Crystals of space group Amm2: density, maximum atomic spin moment and volume per atom

The density, maximum atomic spin moment and volume per atom of 6 crystals of space group Amm2 are given in the table below. None of these values is measured: each was calculated with rev-vdW-DF2 in VASP 6.6.1.

```
crystal,density (g/cm³),max. spin moment of an atom (μB),volume per atom (Å³)
CrNiO4,4.7,1.87,10.323
MnNi,8.6,2.16,10.966
MgFeSn2H6,4.7,1.43,11.349
Cr3AlCl4O4,3.5,2.83,15.572
NbMnS4,4.2,2.34,18.022
Ti2I3Cl3,4.0,0.12,30.034
```

The data suggest that the volume per atom tends to decrease as the density increases, even if not every crystal follows this. MnNi and CrNiO4 are a case where the tendency fails, since MnNi has the higher density (8.6 g/cm³ compared with 4.7 g/cm³) but a volume per atom that is larger (10.966 Å³ compared with 10.323 Å³). Because density is the mean atomic mass divided by the volume per atom, the greater density of MnNi follows from its heavier atoms (56.82 u, against 29.11 u for CrNiO4), which outweigh its larger volume per atom. Of the crystals in the table, MnNi has the highest density (8.6 g/cm³) and Cr3AlCl4O4 has the lowest density (3.5 g/cm³).